## Point defects in crystals that contain indium: maximum gap near the Fermi level and maximum atomic spin moment

Here are maximum gap near the Fermi level and maximum atomic spin moment for 14 point defects in crystals that contain indium. All values come from LDA calculations run in SIESTA. The crystal structures were relaxed beforehand with r2SCAN.

| crystal | crystal structure | defect | max. gap near the Fermi level (eV) | max. spin moment of an atom (μB) |
|---|---|---|---|---|
| GaInO3 | R32 | Zn-doped, cell of 40 atoms | 1.6 | 0.09 |
| ScInN2 | Pmc2_1 | In vacancy, cell of 31 atoms | 1.3 | 0.59 |
| Mg2InSbN4 | Pmn2_1 | Ag-doped, cell of 64 atoms | 0.6 | 0.25 |
| ScAl2InN4 | P3m1 | In vacancy, cell of 31 atoms | 1.1 | 0.59 |
| TaInO4 | P2/c | Ge-doped, cell of 24 atoms | 3.0 | 0.29 |
| In2CdO4 | spinel | Zn-doped, cell of 56 atoms | 0.7 | 0.11 |
| Sc2AlInO6 | R3 | Al vacancy, cell of 39 atoms | 3.5 | 0.45 |
| InP | zinc blende | Ti-doped, cell of 32 atoms | 0.9 | 0.78 |
| InGaZnO4 | R3m | N-doped, cell of 28 atoms | 1.0 | 0.55 |
| AlInO3 | R3c | In vacancy, cell of 39 atoms | 2.2 | 0.53 |
| In2Se3 | – | As-doped, sheet, cell of 30 atoms | 0.8 | 0.49 |
| YInN2 | Cmmm | 6.25% C | 0.6 | 0.27 |
| Al4GaInN6 | Cm | C-doped, cell of 48 atoms | 2.2 | 0.51 |
| ScInO3 | R-3 | In vacancy, cell of 39 atoms | 2.9 | 0.55 |

Knowing the maximum gap near the Fermi level here doesn't tell you much about the maximum atomic spin moment. The maximum atomic spin moment of Ti-doped InP is largest in the table at 0.78 μB, while that of Zn-doped GaInO3 is smallest at 0.09 μB.